Calculated Debye temperature and mean nearest-neighbour distance in crystals that contain calcium

Calculations with MACE-MPA-0 in MACE gave Debye temperature and mean nearest-neighbour distance for 9 crystals that contain calcium. The table collects the results.

| crystal | structure | elastic Debye temperature (K) | mean nearest-neighbour distance (Å) |
|---|---|---|---|
| CaMg5W2O12 | P-1 | 530 | 1.98 |
| CaMg2WO6 | P2_1/c | 518 | 2.00 |
| CaZrSi2 | Amm2 | 466 | 2.64 |
| SrCaTi2O6 | Fm-3m | 706 | 2.12 |
| RbCaYTe3 | Cmcm | 130 | 3.12 |
| CaHg | CsCl type | 172 | 3.29 |
| CaCdC2O6 | P2_1/c | 399 | 1.50 |
| SrCaPt6O8 | Pm-3 | 324 | 2.14 |
| CaLi2Si | Pm-3m | 380 | 2.73 |

The mean nearest-neighbour distance ranges from 1.50 Å for CaCdC2O6 to 3.29 Å for CaHg. In most pairs of crystals, the one with the larger mean nearest-neighbour distance has the lower Debye temperature.

One exception is SrCaTi2O6. Its mean nearest-neighbour distance of 2.12 Å exceeds the 1.50 Å of CaCdC2O6. Its Debye temperature, 706 K, is nevertheless higher than the 399 K of CaCdC2O6. The mean nearest-neighbour distance hardly separates SrCaTi2O6 (2.12 Å) from SrCaPt6O8 (2.14 Å). The Debye temperature does, at 706 K against 324 K.